## Point defects in crystals that contain selenium: maximum gap near the Fermi level, defect formation energy and maximum shift of a host atom

This page collects calculated maximum gap near the Fermi level, defect formation energy and maximum shift of a host atom for 6 point defects in crystals that contain selenium. The calculations used PBE+D4 as implemented in CP2K.

```
crystal       crystal structure                                                defect  max. gap near the Fermi level (eV)  defect formation energy (eV)  max. shift of a host atom (Å)
Cd3Hg2Te3Se2                R3m  Se vacancy (next to 1 Cd and 3 Hg), cell of 29 atoms                                 0.3                         1.354                          1.809
LiSbSe2                    R-3m                          Se vacancy, cell of 27 atoms                                 0.7                         1.946                          0.234
Cd8Te6SeS                  Pmm2  Cd vacancy (next to 1 Se and 3 Te), cell of 31 atoms                                 0.7                         2.475                          0.418
Se                       P3_221                     Li interstitial, cell of 28 atoms                                 0.2                        -0.433                          0.245
ZnCd2Te2Se                 P3m1  Te vacancy (next to 1 Cd and 3 Zn), cell of 23 atoms                                 0.9                         2.849                          1.034
Cd4Te2SeS                   R3m                          Se vacancy, cell of 31 atoms                                 0.4                         2.637                          0.988
```

The maximum gap near the Fermi level and the defect formation energy tend to rise together: where the maximum gap near the Fermi level is larger, the defect formation energy is usually higher. The tendency does not hold for the Se vacancy in LiSbSe2 and the Se vacancy in Cd4Te2SeS. With a maximum gap near the Fermi level of 0.7 eV against 0.4 eV, the Se vacancy in LiSbSe2 still has a defect formation energy of 1.946 eV, which is lower than the 2.637 eV of the Se vacancy in Cd4Te2SeS. Of all entries, the Te vacancy in ZnCd2Te2Se reaches the highest defect formation energy with 2.849 eV, while the Li interstitial in Se stays at -0.433 eV, the lowest value listed. Only neutral defects are considered. Their energies assume atoms are exchanged with the pure elements.